The table below lists the band gap, density and mean nearest-neighbour distance of 18 crystals that contain oxygen, all of which I calculated with PBEsol in VASP 6.6.1.

| crystal | band gap (eV) | density (g/cm³) | mean nearest-neighbour distance (Å) |
|---|---|---|---|
| Cu2O (R-3m) | 1.1 | 3.91 | 1.8369 |
| Na2PBrO8 (P3) | 0.0 | 1.46 | 1.6909 |
| AlBiO3 (Imma) | 1.4 | 8.77 | 2.0109 |
| KIO3 (R3m) | 2.1 | 4.17 | 2.0543 |
| TiGeO4 (Pnc2) | 2.4 | 5.26 | 1.8692 |
| ZrNbPb2O6 (I4mm) | 0.0 | 8.34 | 2.1330 |
| ZrFe2PbO6 (R3) | 0.8 | 7.17 | 2.0103 |
| LaAl2FeO6 (I-42m) | 0.5 | 5.74 | 1.9612 |
| AlTlCO (P6_3mc) | 0.0 | 8.08 | 2.0001 |
| NaV2BiO7 (C2) | 2.3 | 4.49 | 1.8138 |
| In2GeSnO7 (Cm) | 1.6 | 5.82 | 1.8920 |
| Ti2Mn3NiO8 (R-3m) | 0.0 | 4.86 | 1.9255 |
| Hf2Pb3O7 (I4/mmm) | 2.0 | 10.31 | 2.1765 |
| Sr2MnBiO6 (Fm-3m) | 0.0 | 6.78 | 2.1126 |
| WO3 (Cmcm) | 1.2 | 6.89 | 1.8211 |
| LuAl4In3O12 (R3) | 2.7 | 6.68 | 1.9369 |
| BaZr2PbO6 (Cm) | 3.4 | 7.10 | 2.1528 |
| Sr2HfSnO6 (Fm-3m) | 4.0 | 6.96 | 2.2075 |

At the top of the range for density is Hf2Pb3O7 with 10.31 g/cm³, and at the bottom is Na2PBrO8 with 1.46 g/cm³. In general I found that a larger mean nearest-neighbour distance goes together with a higher density, but not in every case. An example that breaks the pattern is KIO3 compared with WO3. Its mean nearest-neighbour distance (2.0543 Å) is larger than that of WO3 (1.8211 Å), and still its density (4.17 g/cm³) is lower than the 6.89 g/cm³ of WO3. A further exception in my data is Sr2HfSnO6 compared with AlBiO3. Although the mean nearest-neighbour distance of Sr2HfSnO6 is larger (2.2075 Å, against 2.0109 Å for AlBiO3), its density is lower, at 6.96 g/cm³ compared with 8.77 g/cm³. The mean density is 8.23 g/cm³ among the 4 crystals that contain lead and 5.71 g/cm³ among those that do not.